Lattice parameter c, density and Fermi velocity: values for crystals of space group I4/mmm that contain platinum

The table below gives the lattice parameter c, density and Fermi velocity of 7 crystals of space group I4/mmm that contain platinum, all calculated with optB86b-vdW in VASP.

```
crystal	c (Å)	density (g/cm³)	mean Fermi velocity (×10⁵ m/s)
Pt2Si	6.0000	14.81	10.58
TaPt2	8.4497	19.48	5.12
Pt3Re	7.9569	21.27	5.03
NbPt2	8.4381	16.46	4.64
Pt3Mo	8.0531	18.57	4.19
AgPt3	7.9650	18.35	2.74
Pt2Mo	8.2800	17.32	2.26
```

At one end of the range stands TaPt2, with a lattice parameter c of 8.4497 Å. At the other stands Pt2Si, with 6.0000 Å. The values give no sign of a systematic link between the lattice parameter c and the Fermi velocity.